**Calculated density of states near the Fermi level and work function of films with (001) faces**

Each of the 12 films with (001) faces below is given with its density of states near the Fermi level and work function. These were calculated with optB88-vdW in SIESTA. All calculations start from structures relaxed with PBEsol.

\begin{tabular}{lrrrr}
\hline
crystal & crystal structure & film & DOS within 0.2 eV of the Fermi level (states/eV per atom) & work function (eV) \\
\hline
FeTe2(001) & Pnnm & 9.6 Å & 0.522 & 4.61 \\
FeCo2(001) & – & 8 Å, Fe at the surface & 1.044 & 4.87 \\
CoRu(001) & – & 12 Å, Ru at the surface & 1.486 & 4.94 \\
Ge3Sn4(001) & C2/m & 6.1 Å & 0.369 & 4.04 \\
Ta2NbGe6(001) & C222 & 20.3 Å & 0.566 & 4.37 \\
Hf3PCN(001) & – & 14 Å, P at the surface & 0.497 & 4.59 \\
TiCu6Sn(001) & – & 10 Å, Ti at the surface & 0.721 & 3.65 \\
HfNbN2(001) & Pmmn & 15.8 Å & 0.346 & 3.19 \\
CaZnAg(001) & C2/m & 5.3 Å & 0.489 & 2.08 \\
MnFeCo4(001) & – & 8 Å, Mn at the surface & 1.156 & 4.69 \\
Fe2CoPd(001) & Cmcm & 8.1 Å & 0.880 & 4.64 \\
FeNi2(001) & P2/m & 12.1 Å & 0.999 & 4.87 \\
\hline
\end{tabular}

The density of states near the Fermi level and the work function tend to go together. A higher density of states near the Fermi level usually comes with a larger work function. One exception is TiCu6Sn(001) against Hf3PCN(001). TiCu6Sn(001) has the higher density of states near the Fermi level (0.721 states/eV per atom against 0.497 states/eV per atom), but its work function is smaller: 3.65 eV against 4.59 eV. Of these crystals, 4 contain cobalt. Their mean density of states near the Fermi level is 1.141 states/eV per atom, against 0.564 states/eV per atom for the others.